The table collects the calculated lattice parameter b and band gap of 11 crystals of space group Pna2_1, obtained with PBE as implemented in CP2K.

| crystal | b (Å) | band gap (eV) |
|---|---|---|
| GaInN2 | 6.84 | 0.447 |
| CdSb2 | 6.32 | 0.527 |
| GeO2 | 7.29 | 3.382 |
| WMoC | 6.08 | 0.000 |
| CdAs2 | 5.80 | 0.753 |
| VWC | 5.93 | 0.000 |
| SnO2 | 8.49 | 2.119 |
| CO2 | 5.59 | 7.337 |
| SiO2 | 7.08 | 6.261 |
| TiWC | 6.02 | 0.000 |
| CdP2 | 5.49 | 1.411 |

When the crystals are compared by lattice parameter b, no consistent pattern in the band gap emerges. When the table is divided into the 4 crystals that contain oxygen and the others, mean lattice parameters b of 7.11 Å and 6.07 Å are found, respectively. Values of the lattice parameter b range from 5.49 Å for CdP2 to 8.49 Å for SnO2. Nearly matching lattice parameters b (5.59 Å and 5.49 Å) are found for CO2 and CdP2, yet their band gaps of 7.337 eV and 1.411 eV are clearly distinct.